## Table of band gaps for crystals of space group P6_3mc

This table holds the band gaps that I calculated for 10 crystals of space group P6_3mc. The calculations were done with WC in Quantum ESPRESSO 7.5. I took the crystal structures from a previous relaxation with r2SCAN. The column with the mean atomic mass comes from the formulas, not from the calculations.

\begin{tabular}{lrr}
\hline
crystal & mean atomic mass (u) & band gap (eV) \\
\hline
TiRuCN & 43.74 & 0.00 \\
TiNbAlC & 44.94 & 0.00 \\
BiTeF & 118.53 & 1.18 \\
YAgSn & 105.16 & 0.00 \\
MgCd2S3 & 57.55 & 1.46 \\
HfGeO4 & 52.52 & 4.65 \\
ZnO & 40.69 & 0.63 \\
ZnTe & 96.49 & 1.12 \\
LaTeF & 95.17 & 1.50 \\
ZnS & 48.72 & 1.97 \\
\hline
\end{tabular}

The band gap and the mean atomic mass do not appear to be related in any clear way here.

Band gaps calculated with WC are usually smaller than measured ones.